Below are 12 crystals of four elements with their formation energy and volume per atom. All values were calculated with r2SCAN using the unnamed plane-wave code.

```
crystal     structure  formation energy (eV/atom)  volume per atom (Å³)
YScInN3          Imm2                      −1.317                12.917
Eu2MnCrBi4       Imm2                      −0.547                28.548
ZrTi2VN4         C2/m                      −1.754                10.145
KYPdO3           Imm2                      −2.079                13.944
Ti2NiIrSi2     P2_1/m                      −0.948                13.726
Al3Ga3AsN5       P3m1                      −0.775                12.481
ZrHf3Mo2N6         R3                      −1.147                11.392
Nb2Cr2CN         P4mm                      −0.560                11.310
ZrAlCN            R3m                      −0.933                10.982
NaMgPO3          Cmcm                      −1.721                12.751
Cs6Br3ClO        R-3c                      −1.902                42.562
Nb6AlSiC4       P-6m2                      −0.656                13.215
```

The highest formation energy belongs to Eu2MnCrBi4 and the lowest formation energy to KYPdO3. The volume per atom does not follow the formation energy in any clear way here. Averaged over the 3 crystals that contain oxygen, the formation energy is −1.901 eV/atom. The remaining crystals average −0.960 eV/atom.